# Crystals of three elements: Fermi velocity and density of states near the Fermi level

Using FLEUR MaX-R8.1 with PBE, Fermi velocity and density of states near the Fermi level were computed for 10 crystals of three elements, and these values make up the table below. Structural relaxation was not part of these runs: it had been done before with r2SCAN. Only the mean atomic mass was obtained without calculation, simply from the formula.

```
crystal            mean atomic mass (u)  mean Fermi velocity (×10⁵ m/s)  DOS within 0.2 eV of the Fermi level (states/eV per atom)
ZnSiN2 (P-6m2)                     30.4                             5.1                                                      0.279
TiNbC2 (R-3m)                      41.2                             6.1                                                      0.319
Al2CuAg (Pmm2)                     56.3                             8.4                                                      0.245
AlWN2 (P3m1)                       59.7                             2.4                                                      0.670
VWN2 (Pmm2)                        65.7                             3.8                                                      0.478
HfMoC2 (P-4m2)                     74.6                             3.9                                                      0.501
HfMoN2 (P-3m1)                     75.6                             3.9                                                      0.288
GaInAs2 (P4/mmm)                   83.6                             8.7                                                      0.388
ScCd2Ru (Heusler)                  92.7                             3.1                                                      1.156
HfWSi (I4mm)                      130.1                             4.1                                                      0.453
```

At the top of the range stands GaInAs2, with a Fermi velocity of 8.7 ×10⁵ m/s. At the bottom stands AlWN2, with 2.4 ×10⁵ m/s. As a rule, though not without exceptions, a higher density of states near the Fermi level goes with a lower Fermi velocity in this table. Compare GaInAs2 with ZnSiN2. With 0.388 states/eV per atom against 0.279 states/eV per atom, GaInAs2 has the higher density of states near the Fermi level, and still its Fermi velocity is higher: 8.7 ×10⁵ m/s against 5.1 ×10⁵ m/s. The 3 crystals that contain tungsten have a mean Fermi velocity of 3.4 ×10⁵ m/s. The others average 5.6 ×10⁵ m/s.